The following table holds calculated values. It gives the density of states near the Fermi level, density and lattice parameter a for 7 crystals with the cubic Laves structure. The calculations used revTPSS in VASP 6.6.1.

| crystal | DOS within 0.2 eV of the Fermi level (states/eV per atom) | density (g/cm³) | a (Å) |
|---|---|---|---|
| Au2Bi | 0.229 | 15.922 | 7.95 |
| Au2P | 0.265 | 12.730 | 7.63 |
| CaPt2 | 0.706 | 12.913 | 7.62 |
| ZrCo2 | 1.225 | 8.780 | 6.81 |
| TiCo2 | 1.341 | 7.809 | 6.56 |
| TaCo2 | 1.516 | 13.524 | 6.65 |
| NbCo2 | 1.559 | 9.436 | 6.67 |

Crystals with a larger lattice parameter a mostly have a lower density of states near the Fermi level. Compare NbCo2 with TiCo2. The lattice parameter a is larger for NbCo2 (6.67 Å against 6.56 Å). The density of states near the Fermi level is higher for NbCo2 (1.559 states/eV per atom against 1.341 states/eV per atom). This runs against the tendency. Among these crystals, the lattice parameter a is largest for Au2Bi (7.95 Å). It is smallest for TiCo2 (6.56 Å).